Crystals that contain selenium and their mean nearest-neighbour distance, density and density of states near the Fermi level

Here we compare 9 crystals that contain selenium. For each, the table gives the mean nearest-neighbour distance, density and density of states near the Fermi level. These were calculated with PBE, using VASP 6.6.1.

| crystal | structure | mean nearest-neighbour distance (Å) | density (g/cm³) | DOS within 0.2 eV of the Fermi level (states/eV per atom) |
|---|---|---|---|---|
| NbWSe4 | Cmmm | 2.5318 | 7.240 | 0.7 |
| WMoSe6 | P4/mmm | 2.4678 | 5.168 | 0.8 |
| MnZnTeSe | P3m1 | 2.7616 | 6.167 | 0.4 |
| Li6SeC | P-6m2 | 2.1888 | 2.062 | 0.1 |
| AgTe2Se | I4/mmm | 2.9184 | 6.953 | 0.4 |
| NiAs2Se6 | P-31m | 2.5116 | 5.718 | 0.8 |
| CaRuSeO2 | P4/mmm | 2.2587 | 5.146 | 0.6 |
| CaCuSeO | Cmcm | 2.2331 | 4.927 | 0.4 |
| InCuSe2 | R3m | 2.5022 | 5.489 | 0.2 |

Crystals with a higher density mostly have a larger mean nearest-neighbour distance as well. This is a tendency, not a strict rule. An exception appears with NbWSe4 and MnZnTeSe. Of the two, NbWSe4 has the higher density: 7.240 g/cm³ versus 6.167 g/cm³. Its mean nearest-neighbour distance, however, is smaller: 2.5318 Å versus 2.7616 Å. NbWSe4 has the highest density here, 7.240 g/cm³. Li6SeC has the lowest, 2.062 g/cm³.

One known trend applies. PBE usually overestimates volumes slightly, so it underestimates densities slightly.